Band gap and lattice parameter a for a set of crystals of space group P-4m2 that contain arsenic

For 7 crystals of space group P-4m2 that contain arsenic, the band gap and lattice parameter a were calculated with MS2 using GPAW 26.7.0. The results are given below. The mean atomic mass is derived from the formula of each crystal and is not a calculated quantity.

| crystal | band gap (eV) | a (Å) | mean atomic mass (u) |
|---|---|---|---|
| Ga2SbAs | 0.225 | 4.1735 | 84 |
| AlInAs2 | 1.187 | 4.1520 | 73 |
| Al2SbAs | 1.133 | 4.1866 | 63 |
| Ga2AsP | 1.482 | 3.9508 | 61 |
| GaBAs2 | 0.623 | 3.6523 | 58 |
| AlBAs2 | 1.050 | 3.6510 | 47 |
| Al2AsP | 1.616 | 3.9443 | 40 |

The largest lattice parameter a in the table belongs to Al2SbAs, at 4.1866 Å. The smallest lattice parameter a belongs to AlBAs2, at 3.6510 Å. The mean atomic mass is mostly higher where the lattice parameter a is larger, though not in every case. The tendency does not hold for Al2SbAs and Ga2SbAs. The lattice parameter a of Al2SbAs is larger, 4.1866 Å against 4.1735 Å, but its mean atomic mass, 63 u, is lower than that of Ga2SbAs, 84 u. Ga2AsP and Al2AsP match closely in lattice parameter a (3.9508 Å, 3.9443 Å) but not in mean atomic mass (61 u, 40 u).